### A comparison of maximum atomic spin moment and mean nearest-neighbour distance across films with (101) faces

The maximum atomic spin moment and mean nearest-neighbour distance shown below were computed for 12 films with (101) faces using PBEsol in VASP.

| crystal | crystal structure | film | max. spin moment of an atom (μB) | mean nearest-neighbour distance (Å) |
|---|---|---|---|---|
| BaFe2As2(101) | I4/mmm | 3.7 Å | 2.127 | 2.51 |
| Ce2BiO2(101) | I4/mmm | 3.8 Å | 0.561 | 2.38 |
| CoSn2(101) | I4/mcm | 4.1 Å | 0.510 | 2.60 |
| LaFe2BiP(101) | – | 7 Å, Bi at the surface | 1.977 | 2.42 |
| FePt(101) | P4/mmm | 13.1 Å | 2.982 | 2.62 |
| SrCo2As2(101) | I4/mmm | 11.1 Å | 0.000 | 2.42 |
| CrSb2(101) | I4/mcm | 4.2 Å | 3.527 | 2.89 |
| BaMn2P2(101) | I4/mmm | 10.8 Å | 2.791 | 2.42 |
| Cu3SO2(101) | – | 8 Å, S at the surface | 0.304 | 1.94 |
| Cu3SeO2(101) | – | 8 Å, Se at the surface | 0.285 | 1.97 |
| CsMn2P2(101) | I4/mmm | 3.6 Å | 2.935 | 2.46 |
| FeSn2(101) | I4/mcm | 4.1 Å | 2.215 | 2.53 |

In most cases, a crystal with a larger mean nearest-neighbour distance than another also has a larger maximum atomic spin moment. Not every pair follows this pattern. Although CoSn2(101) has a larger mean nearest-neighbour distance than BaMn2P2(101), 2.60 Å versus 2.42 Å, its maximum atomic spin moment of 0.510 μB is smaller than that of BaMn2P2(101), which is 2.791 μB. For the 3 entries that contain oxygen, the mean maximum atomic spin moment comes to 0.383 μB. The other entries average 2.118 μB. The largest maximum atomic spin moment in the table belongs to CrSb2(101) (3.527 μB), and the smallest to SrCo2As2(101) (0.000 μB). Although the mean nearest-neighbour distance of CoSn2(101) (2.60 Å) is close to that of FePt(101) (2.62 Å), the maximum atomic spin moment is quite different: 0.510 μB for CoSn2(101) against 2.982 μB for FePt(101).